Point defects in crystals that contain carbon: distance to the site's neighbours, maximum gap near the Fermi level and change in volume per atom

The table below lists 10 point defects in crystals that contain carbon with their distance to the site's neighbours, maximum gap near the Fermi level and change in volume per atom. All values were calculated with r2SCAN in the unnamed plane-wave code.

| crystal | crystal structure | defect | mean distance to neighbours (Å) | max. gap near the Fermi level (eV) | change in volume (%) |
|---|---|---|---|---|---|
| CsCSN | Pnma | 25% Sb | 2.076 | 2.379 | 6.2 |
| AgCSN | C2/c | Sb-doped, cell of 32 atoms | 2.108 | 1.797 | 2.7 |
| TiSiC2 | R3m | As-doped, cell of 48 atoms | 2.397 | 0.663 | 2.5 |
| MgCN2 | R-3m | In-doped, cell of 64 atoms | 2.384 | 2.510 | 1.9 |
| LiH3C3N3ClO3 | R3m | Br-doped, cell of 56 atoms | 2.173 | 5.084 | 1.7 |
| SiC | R3m | 4.17% B | 1.945 | 1.376 | 1.0 |
| B4C | R-3m | N-doped, cell of 60 atoms | 1.302 | 0.847 | 0.1 |
| GeC | wurtzite | Co-doped, cell of 48 atoms | 1.925 | 0.980 | -0.4 |
| In2CS | R3m | Si-doped, cell of 52 atoms | 1.786 | 0.327 | -0.9 |
| CuBC4N4 | P-43m | Al-doped, cell of 40 atoms | 1.828 | 2.384 | -1.3 |

The change in volume per atom ranges from -1.3 % for Al-doped CuBC4N4 up to 6.2 % for CsCSN with 25% Sb. If you compare pairs of crystals, the one with the larger distance to the site's neighbours mostly also has the larger change in volume per atom.

Compare In-doped MgCN2 with CsCSN with 25% Sb: In-doped MgCN2 has a larger distance to the site's neighbours (2.384 Å versus 2.076 Å), and still its change in volume per atom of 1.9 % is smaller than the 6.2 % of CsCSN with 25% Sb. Likewise, Al-doped CuBC4N4 and N-doped B4C do not follow the pattern. Although the distance to the site's neighbours of Al-doped CuBC4N4 (1.828 Å) is larger than that of N-doped B4C (1.302 Å), the change in volume per atom of Al-doped CuBC4N4 (-1.3 %) is smaller than that of N-doped B4C (0.1 %).